### Crystals that contain selenium, calculated minimum direct gap, effective hole mass and effective electron mass

Calculated values (optB88-vdW, CP2K 2026.2) of the minimum direct gap, effective hole mass and effective electron mass for 7 crystals that contain selenium follow. Structures had been relaxed with r2SCAN+D3(BJ) before these calculations. No calculation lies behind the mean atomic mass. The formula fixes it.

```
crystal	structure	mean atomic mass (u)	minimum direct gap (eV)	hole mass (mₑ)	electron mass (mₑ)
W3Se2S4	Cm	93.08	1.42	0.73	0.580
HfSn2SeS5	P3m1	72.80	1.27	0.54	0.492
W2TeSe2S	Cm	114.21	1.23	0.93	0.516
WMo3Se2S6	Imm2	68.50	1.05	0.79	0.644
Ga3InSe4	Cm	79.98	0.62	0.20	0.101
InSe	R3m	96.90	0.32	0.11	0.070
InSe	P-6m2	96.90	0.32	0.11	0.070
```

For the 3 crystals that contain indium, the mean minimum direct gap is 0.42 eV, against 1.24 eV for the others. Where the minimum direct gap is larger, the effective electron mass is mostly larger too. Compare HfSn2SeS5 with WMo3Se2S6: minimum direct gap 1.27 eV against 1.05 eV, effective electron mass 0.492 mₑ against 0.644 mₑ. The minimum direct gap of HfSn2SeS5 is larger, yet its effective electron mass is smaller.